# Films with (101) faces: net spin moment per atom and mean nearest-neighbour distance

Below are 9 films with (101) faces. The net spin moment per atom and mean nearest-neighbour distance shown for them are PBE results from GPAW 26.7.0.

| crystal | crystal structure | film | net moment per atom (μB) | mean nearest-neighbour distance (Å) |
|---|---|---|---|---|
| LaMn2Si2(101) | I4/mmm | 7.5 Å | 0.907 | 2.48 |
| CaCo2As2(101) | I4/mmm | 11.2 Å | 0.080 | 2.42 |
| SrCo2As2(101) | I4/mmm | 3.8 Å | 0.397 | 2.44 |
| LaCo2As2(101) | I4/mmm | 11.4 Å | 0.177 | 2.44 |
| CsMn2P2(101) | I4/mmm | 3.7 Å | 1.347 | 2.49 |
| MnGa(101) | P4/mmm | 6.5 Å | 1.378 | 2.63 |
| CrSb2(101) | I4/mcm | 8.6 Å | 0.791 | 2.75 |
| Ga2NiSe4(101) | I-42m | 4.9 Å | 0.286 | 2.36 |
| Co2B(101) | I4/mcm | 6.5 Å | 0.767 | 2.05 |

The net spin moment per atom and the mean nearest-neighbour distance tend to move together. A larger net spin moment per atom usually comes with a larger mean nearest-neighbour distance. There can be exceptions. Compare Co2B(101) with LaCo2As2(101). The net spin moment per atom is 0.767 μB for Co2B(101) and 0.177 μB for LaCo2As2(101). The mean nearest-neighbour distance is 2.05 Å for Co2B(101) and 2.44 Å for LaCo2As2(101). So here the trend breaks, since the mean nearest-neighbour distance of Co2B(101) is smaller. CrSb2(101) has the largest mean nearest-neighbour distance here, 2.75 Å. Co2B(101) has the smallest, 2.05 Å.